# Point defects in crystals that contain tin and their gap between filled and empty levels and maximum shift of a host atom

This table contains 15 point defects in crystals that contain tin. Their gap between filled and empty levels and maximum shift of a host atom were computed with PBE+D3(BJ) in the unnamed plane-wave code.

```
crystal,crystal structure,defect,gap between filled and empty levels (eV),max. shift of a host atom (Å)
HfSn2SeS5,P3m1,"S-on-Se antisite, cell of 36 atoms",0.811,0.028
HfSn2Se2S4,P3m1,"Se-on-Sn antisite (next to 3 S and 3 Se), cell of 36 atoms",0.631,0.041
SiSnS4,P-4m2,"Si-on-S antisite (next to 2 Si), cell of 24 atoms",0.308,0.054
Pt2SnS6,P-3m1,"S vacancy (site 3 of 3), cell of 35 atoms",0.155,0.086
TiSn2Se3S3,P3m1,"S-on-Sn antisite (site 1 of 2), cell of 36 atoms",0.240,0.095
GeSn2Se5S,Cm,"Se-on-Ge antisite, cell of 36 atoms",0.307,0.100
PtSnSeS3,P3m1,"H interstitial, −0.8% biaxial strain in the (0001) plane, cell of 25 atoms",0.000,0.142
SnSeS,P-3m1,"Sn interstitial, cell of 25 atoms",0.000,0.274
MgSnO2,Pm,"Sn interstitial, cell of 25 atoms",0.324,0.280
SnPbO3,Cmcm,"O vacancy (site 2 of 2), cell of 29 atoms",1.316,0.292
HfSn3S8,Cm,"Sn interstitial, cell of 25 atoms",0.000,0.463
PtSnS4,P2/m,"Sn vacancy, cell of 23 atoms",0.068,0.570
ZnSn3O4,Pmm2,"Sn vacancy (site 1 of 2), cell of 31 atoms",0.000,0.795
Sn2SeS3,Cm,"Sn vacancy (next to 5 S and 1 Se), +0.75% biaxial strain in the (100) plane, cell of 35 atoms",0.607,1.125
SnS2,CdI2 type,"S interstitial, +1.6% biaxial strain in the (0001) plane, cell of 28 atoms",0.533,1.494
```

The gap between filled and empty levels and the maximum shift of a host atom vary largely independently of each other in the table. The maximum shift of a host atom ranges from 0.028 Å for the S-on-Se antisite in HfSn2SeS5 to 1.494 Å for the S interstitial in SnS2.